For each of 8 crystals that contain copper, the table gives the maximum zone-centre phonon frequency without LO shift, band gap and volume per atom as calculated with RPBE in SIESTA.

```
crystal             max. phonon at Γ, no LO shift (cm⁻¹)  band gap (eV)  volume per atom (Å³)
ScGaCu2O4 (P-3m1)                                 681.00          0.783                  12.7
GaInCu2O4 (P-3m1)                                 657.05          0.210                  13.4
Li5CuSO2 (P4/mmm)                                 631.54          2.580                  13.5
Rb4CuAsBr3 (P-6m2)                                385.61          0.000                  46.3
Al3Cu (C2/m)                                      349.00          0.000                  15.3
Nb4Cu3Ir (P4/mmm)                                 257.52          0.000                  15.7
Zr4Cu3Ir (P4/mmm)                                 207.41          0.000                  18.0
K2CuBiBr6 (Fm-3m)                                 169.63          0.741                  34.9
```

Where the maximum zone-centre phonon frequency without LO shift is higher, the volume per atom is mostly smaller. Rb4CuAsBr3 does not follow this: its maximum zone-centre phonon frequency without LO shift is higher than that of Nb4Cu3Ir (385.61 cm⁻¹ against 257.52 cm⁻¹), yet its volume per atom is larger (46.3 Å³ against 15.7 Å³).